Listed below are 12 molybdenum-doped crystals. For each, the distance to the site's neighbours, change in volume per atom and density of states near the Fermi level were calculated with r2SCAN, using the unnamed plane-wave code.

\begin{tabular}{lrrrrr}
\hline
crystal & crystal structure & defect & mean distance to neighbours (Å) & change in volume (\%) & DOS within 0.4 eV of the Fermi level (states/eV per atom) \\
\hline
VRh & P4/mmm & Mo-doped, cell of 32 atoms & 2.677 & 0.587 & 0.999 \\
V7Co & Im-3m & Mo-doped, cell of 32 atoms & 2.561 & 0.586 & 1.188 \\
Nb3Ru & P4/mmm & Mo-doped, cell of 32 atoms & 2.763 & -0.387 & 0.567 \\
Ta2Si & I4/mcm & Mo-doped, cell of 24 atoms & 3.004 & -0.571 & 0.564 \\
TiCr2 & cubic Laves & Mo-doped, cell of 24 atoms & 2.482 & 1.668 & 0.616 \\
HfB2 & P6/mmm & Mo-doped, cell of 24 atoms & 2.484 & -1.611 & 0.156 \\
NbAu2 & P6/mmm & Mo-doped, cell of 27 atoms & 2.967 & -0.292 & 0.414 \\
TaAgS3 & Cmcm & Mo-doped, cell of 30 atoms & 2.542 & -0.840 & 0.118 \\
TiS & WC type & Mo-doped, cell of 36 atoms & 2.485 & -0.248 & 0.351 \\
MnNi3 & Cu3Au type & Mo-doped, cell of 32 atoms & 2.512 & 0.688 & 0.639 \\
HfW2 & cubic Laves & Mo-doped, cell of 24 atoms & 2.675 & -0.100 & 0.417 \\
W & Pm-3n & Mo-doped, cell of 32 atoms & 2.825 & -0.052 & 0.381 \\
\hline
\end{tabular}

The change in volume per atom ranges from −1.611 % for Mo-doped HfB2 to 1.668 % for Mo-doped TiCr2. The density of states near the Fermi level and the change in volume per atom tend to rise together. Where the density of states near the Fermi level is higher, the change in volume per atom is mostly larger too. Mo-doped Nb3Ru and Mo-doped W go against this tendency. Mo-doped Nb3Ru has the higher density of states near the Fermi level of the two (0.567 states/eV per atom against 0.381 states/eV per atom). Yet its change in volume per atom is smaller (−0.387 % against −0.052 %).